We calculated minimum direct gaps for 7 crystals that contain oxygen with rSCAN, using GPAW, and put the results in the table below. The geometries come from an earlier relaxation with PBEsol. The mean atomic mass follows directly from the chemical formula, so no calculation was needed for it.

| crystal | structure | mean atomic mass (u) | minimum direct gap (eV) |
|---|---|---|---|
| SiO2 | I4_1/amd | 20.0 | 7.76 |
| ZnAl2O4 | spinel | 26.2 | 4.72 |
| HfSi2SnO8 | I-4m2 | 40.1 | 3.64 |
| Al2SnO5 | Pnma | 31.6 | 3.27 |
| HfTiPb2O6 | P4mm | 73.7 | 3.22 |
| BaSrZrTiO6 | Pmm2 | 46.0 | 2.99 |
| Ba2SO | R-3m | 80.7 | 2.36 |

Crystals with a higher mean atomic mass mostly have a smaller minimum direct gap. One exception is HfSi2SnO8 against Al2SnO5: HfSi2SnO8 has the higher mean atomic mass (40.1 u versus 31.6 u), but its minimum direct gap is larger, 3.64 eV versus 3.27 eV. The largest minimum direct gap in the table belongs to SiO2, at 7.76 eV, and the smallest to Ba2SO, at 2.36 eV. The calculations say nothing about whether each of these crystals can be made, and some of them exist only on paper.